The following table reports the density and mean nearest-neighbour distance of 16 crystals that contain platinum. All values were computed at the PBEsol level with VASP 6.6.1.

```
crystal,density (g/cm³),mean nearest-neighbour distance (Å)
Al3NiCuPt (P4mm),8.478,2.54
Ni4PdPt3Si8 (Pm),8.929,2.33
Al3CoNi3Pt (Pm),8.937,2.44
Co2NiPtSi2Ge2 (I4mm),9.384,2.39
PtSO (P4/nmm),10.857,2.27
MgAlPt2 (P2_1),12.111,2.57
Ni2PdPt3Si3 (Amm2),12.333,2.38
AlPt (R-3m),12.564,2.62
FeNi2Pt (Pmma),12.782,2.46
Co2NiPt (C2/m),13.141,2.48
Ni3Pt2Ru3 (P4mm),14.193,2.58
ScZrPt4 (F-43m),14.865,2.77
MnNi6Pt5 (P4/mmm),15.142,2.57
Pt2P (antifluorite),15.144,2.47
TiPt4Mo (F-43m),16.033,2.71
AgAuPt2 (P2/m),18.327,2.79
```

Of all entries, AgAuPt2 shows the highest density, 18.327 g/cm³, and Al3NiCuPt the lowest, 8.478 g/cm³. The mean nearest-neighbour distance tends to be larger where the density is higher, although the trend is not strict. Not all crystals follow this pattern. The density is higher for Ni2PdPt3Si3 (12.333 g/cm³) than for Al3NiCuPt (8.478 g/cm³), whereas the mean nearest-neighbour distance of Ni2PdPt3Si3 (2.38 Å) is smaller than that of Al3NiCuPt (2.54 Å).